## Data on crystals of three elements: band gap and effective hole mass

The band gap and effective hole mass of the 11 crystals of three elements in the following table are calculated values, obtained with TPSS as implemented in VASP. The calculations start from structures that had already been relaxed with r2SCAN. The mean atomic mass is fixed by the formula of each crystal and is therefore not a calculated quantity.

| crystal | mean atomic mass (u) | band gap (eV) | hole mass (mₑ) |
|---|---|---|---|
| Al5Ga3As8 (Cm) | 58.97 | 1.2 | 0.2 |
| CaCu2O2 (I4_1/amd) | 39.83 | 1.5 | 0.6 |
| Al2Ga3Sb5 (C2) | 87.19 | 0.7 | 0.1 |
| Ge4Se7S (C2) | 72.95 | 1.9 | 0.5 |
| YGaO3 (P6_3/mmc) | 41.33 | 2.8 | 1.2 |
| Al2B3Sb5 (C2) | 69.52 | 0.7 | 0.2 |
| TaSbO5 (Pmc2_1) | 54.67 | 0.5 | 2.1 |
| Al5Ga3Sb8 (Cm) | 82.38 | 0.6 | 0.1 |
| Si7SnC8 (Cm) | 25.71 | 1.6 | 0.7 |
| BaCu2O2 (I4_1/amd) | 59.28 | 1.4 | 0.9 |
| Al5InAs6 (Pm) | 58.27 | 1.4 | 0.2 |

In general, a higher mean atomic mass goes along with a smaller effective hole mass in this set. This is not without exceptions. TaSbO5, whose mean atomic mass of 54.67 u is higher than that of Si7SnC8 (25.71 u), has an effective hole mass of 2.1 mₑ, which is larger than the 0.7 mₑ of Si7SnC8.